Results for crystals of space group Cmcm: mean nearest-neighbour distance and band gap

This section reports calculated mean nearest-neighbour distance and band gap for 7 crystals of space group Cmcm. All values were obtained with PBEsol as implemented in Quantum ESPRESSO.

| crystal | mean nearest-neighbour distance (Å) | band gap (eV) |
|---|---|---|
| ScZr3N | 2.3691 | 0.000 |
| Hf3Ni2Si3 | 2.4345 | 0.000 |
| BaBiClO2 | 2.5031 | 3.209 |
| Mg3VN3 | 1.9506 | 0.513 |
| AlMoB | 2.1473 | 0.000 |
| HfMnSi | 2.4683 | 0.000 |
| In | 3.2332 | 0.000 |

For the crystals listed, the mean nearest-neighbour distance gives no reliable indication of the band gap. BaBiClO2 and HfMnSi differ little in mean nearest-neighbour distance, with 2.5031 Å and 2.4683 Å respectively, but considerably in band gap, with 3.209 eV and 0.000 eV.